For 8 crystals that contain copper, the maximum zone-centre phonon frequency without LO shift and volume per atom were calculated with SevenNet-l3i5 in SevenNet 0.13.0, and the results are collected below. The mean atomic mass in the table is not a result of the calculations but follows directly from the formula.

| crystal | structure | max. phonon at Γ, no LO shift (cm⁻¹) | mean atomic mass (u) | volume per atom (Å³) |
|---|---|---|---|---|
| InCuSnO4 | Pmc2_1 | 603.72 | 51.58 | 13.13 |
| V2FeCuO7 | C2 | 821.34 | 30.30 | 12.33 |
| Cu3Au | Cu3Au type | 201.72 | 96.90 | 13.43 |
| In2NiCu2Ag3 | R3m | 191.54 | 92.38 | 16.61 |
| KCuH2O2 | Amm2 | 3797.05 | 22.78 | 12.44 |
| Al4CuRh | P4/mmm | 379.19 | 45.73 | 16.95 |
| TiAl4Cu | Amm2 | 330.94 | 36.56 | 15.20 |
| GaCuAgPt | Pmmm | 191.47 | 109.05 | 14.96 |

The mean atomic mass and the maximum zone-centre phonon frequency without LO shift largely run against each other: a higher mean atomic mass usually comes with a lower maximum zone-centre phonon frequency without LO shift. One exception is InCuSnO4, which has a higher mean atomic mass than TiAl4Cu (51.58 u against 36.56 u) but a higher maximum zone-centre phonon frequency without LO shift (603.72 cm⁻¹ against 330.94 cm⁻¹). The highest maximum zone-centre phonon frequency without LO shift belongs to KCuH2O2 (3797.05 cm⁻¹) and the lowest to GaCuAgPt (191.47 cm⁻¹).

Calculations like these cannot confirm that every one of these crystals is obtainable, and a number of them exist only on paper.